This table collects calculated distance to the site's neighbours and gap between filled and empty levels for 12 manganese-doped crystals. The calculations used PBEsol and were carried out in the unnamed plane-wave code.

| crystal | crystal structure | defect | mean distance to neighbours (Å) | gap between filled and empty levels (eV) |
|---|---|---|---|---|
| CdTe | P3_121 | Mn-doped, cell of 24 atoms | 2.716 | 0.03 |
| ScBiSb2Se6 | – | Mn-doped, sheet, cell of 40 atoms | 2.607 | 0.28 |
| GaSb | zinc blende | Mn-doped, cell of 32 atoms | 2.599 | 0.00 |
| CdSiP2 | I-42d | Mn-doped, cell of 40 atoms | 2.408 | 0.81 |
| Ge | P6_3/mmc | Mn-doped, cell of 48 atoms | 2.389 | 0.00 |
| CuSbS2 | Pnma | Mn-doped, cell of 32 atoms | 2.320 | 0.00 |
| Cu2ZnSnS4 | I-42m | Mn-doped, cell of 32 atoms | 2.250 | 0.00 |
| MgGeO3 | R-3 | Mn-doped, cell of 40 atoms | 2.159 | 1.28 |
| SnO2 | P4_2/mnm | Mn-doped, cell of 24 atoms | 1.932 | 1.17 |
| Li6BrClO2 | P4/mmm | Mn-doped, cell of 30 atoms | 1.915 | 0.20 |
| Ta2O5 | C2/c | Mn-doped, cell of 28 atoms | 1.886 | 0.19 |
| Cu2O | P4_2/nnm | Mn-doped, −1.5% biaxial strain in the (001) plane, cell of 24 atoms | 1.872 | 0.00 |

In this set, the distance to the site's neighbours does not follow the gap between filled and empty levels in any clear way. The 3 crystals that contain copper have a mean gap between filled and empty levels of 0.00 eV, against 0.44 eV for the others.